**Computed volume per atom and formation energy for crystals that contain gallium**

This table brings together 11 crystals that contain gallium and their volume per atom and formation energy. The numbers come from PET-OMat-S calculations run in UPET 0.3.1.

```json
[
  {"crystal": "Sc2AlGaN4", "structure": "P-1", "volume per atom (Å³)": 10.4, "formation energy (eV/atom)": -1.23},
  {"crystal": "Al2GaAs3", "structure": "Imm2", "volume per atom (Å³)": 23.6, "formation energy (eV/atom)": -0.43},
  {"crystal": "SrGaSiH", "structure": "P3m1", "volume per atom (Å³)": 18.9, "formation energy (eV/atom)": -0.42},
  {"crystal": "Ga5As3P2", "structure": "Imm2", "volume per atom (Å³)": 22.6, "formation energy (eV/atom)": -0.36},
  {"crystal": "GaIn2As3", "structure": "Cm", "volume per atom (Å³)": 27.6, "formation energy (eV/atom)": -0.25},
  {"crystal": "Ga2CoCu", "structure": "Pmn2_1", "volume per atom (Å³)": 13.1, "formation energy (eV/atom)": -0.12},
  {"crystal": "Ga3InSb4", "structure": "P3m1", "volume per atom (Å³)": 31.7, "formation energy (eV/atom)": -0.12},
  {"crystal": "Ga2InBP4", "structure": "P3m1", "volume per atom (Å³)": 19.8, "formation energy (eV/atom)": -0.11},
  {"crystal": "V3Ga", "structure": "Cmmm", "volume per atom (Å³)": 13.9, "formation energy (eV/atom)": -0.08},
  {"crystal": "AlGa", "structure": "Pm", "volume per atom (Å³)": 17.6, "formation energy (eV/atom)": 0.04},
  {"crystal": "GaIn3N4", "structure": "C2/m", "volume per atom (Å³)": 12.3, "formation energy (eV/atom)": 0.22}
]
```

In this table, the formation energy and the volume per atom show no clear relation to each other. The 3 crystals that contain arsenic have a mean volume per atom of 24.6 Å³. The others average 17.2 Å³. The volume per atom ranges from 10.4 Å³ for Sc2AlGaN4 up to 31.7 Å³ for Ga3InSb4.